## Volumes per atom of crystals of space group P-3m1

The following table contains calculated values: the volumes per atom of 14 crystals of space group P-3m1, obtained with PBE in the unnamed code. The column with the mean atomic mass requires no calculation, since it is determined by the formula alone.

<table>
<tr><th>crystal</th><th>volume per atom (Å³)</th><th>mean atomic mass (u)</th></tr>
<tr><td>NbV2O6</td><td>9.6</td><td>32.31</td></tr>
<tr><td>MgCu2SiO4</td><td>11.0</td><td>30.43</td></tr>
<tr><td>Sr3Nb2ZnO9</td><td>13.3</td><td>43.87</td></tr>
<tr><td>CdCu2GeO4</td><td>13.7</td><td>47.02</td></tr>
<tr><td>Al6Ni3Ag</td><td>14.9</td><td>44.58</td></tr>
<tr><td>Cu2GePbO4</td><td>15.3</td><td>58.86</td></tr>
<tr><td>Co2CuAuSn2</td><td>15.5</td><td>102.63</td></tr>
<tr><td>Al6NiAg3</td><td>17.0</td><td>54.42</td></tr>
<tr><td>HfTiSbP</td><td>19.4</td><td>94.77</td></tr>
<tr><td>CaLi2Ag3</td><td>20.2</td><td>62.93</td></tr>
<tr><td>In3Ag5</td><td>21.1</td><td>110.48</td></tr>
<tr><td>CsScW2O8</td><td>21.2</td><td>56.13</td></tr>
<tr><td>Cs4NbPtF12</td><td>21.5</td><td>58.20</td></tr>
<tr><td>HgSnPb4S6</td><td>25.8</td><td>111.70</td></tr>
</table>

The volume per atom ranges from 9.6 Å³ for NbV2O6 to 25.8 Å³ for HgSnPb4S6. As the mean atomic mass increases, the volume per atom mostly increases too. Not every pair follows this pattern. For Co2CuAuSn2 the mean atomic mass is 102.63 u and for CsScW2O8 it is 56.13 u, so Co2CuAuSn2 has the higher mean atomic mass, yet the volume per atom of Co2CuAuSn2, 15.5 Å³, is smaller than the 21.2 Å³ of CsScW2O8. The 6 crystals that contain oxygen have a mean volume per atom of 14.0 Å³, while the others have one of 19.4 Å³. Whether all of these crystals can actually be made is not shown by calculations of this kind, and some of them exist only on paper.